This table collects our PBE results for the work function, surface energy and mean nearest-neighbour distance of 10 films that contain silver. We run all calculations in VASP 6.6.1.

| crystal | crystal structure | film | work function (eV) | surface energy (J/m²) | mean nearest-neighbour distance (Å) |
|---|---|---|---|---|---|
| Ag2Se(001) | P2_12_12_1 | 15.4 Å | 5.0 | 0.278 | 2.6529 |
| KAg3Se2(100) | C2/m | 15.1 Å | 4.1 | 0.412 | 2.7958 |
| CdAg2Sn(010) | P2_1/m | 9.6 Å | 4.2 | 0.444 | 2.9693 |
| LiAg(10-10) | R-3m | 6.8 Å | 3.3 | 0.611 | 2.6762 |
| Ag2PdO2(010) | Immm | 9.1 Å | 5.1 | 0.691 | 2.1534 |
| Zn2CuAg(110) | P4/mmm | 6.4 Å | 4.4 | 0.961 | 2.6032 |
| Ag2Pd(001) | Immm | 13.0 Å | 4.3 | 0.972 | 2.8294 |
| CoAgSi2(010) | Pmn2_1 | 19.5 Å | 5.0 | 0.993 | 2.3556 |
| Al2CuAg2(001) | Immm | 13.6 Å | 4.2 | 1.202 | 2.6710 |
| Al2NiAg(010) | C2/m | 4.3 Å | 4.4 | 1.323 | 2.5490 |

The work function is largest for Ag2PdO2(010), at 5.1 eV, and smallest for LiAg(10-10), at 3.3 eV. Sorting the rows by mean nearest-neighbour distance shows that the work function mostly drops along the way, so a larger mean nearest-neighbour distance tends to mean a smaller work function. CdAg2Sn(010) and LiAg(10-10) go against this tendency: CdAg2Sn(010) has the larger mean nearest-neighbour distance (2.9693 Å against 2.6762 Å), yet its work function is larger, 4.2 eV against 3.3 eV. A close match in mean nearest-neighbour distance (2.6529 Å for Ag2Se(001), 2.6762 Å for LiAg(10-10)) does not carry over to the work function, which is 5.0 eV for Ag2Se(001) and 3.3 eV for LiAg(10-10).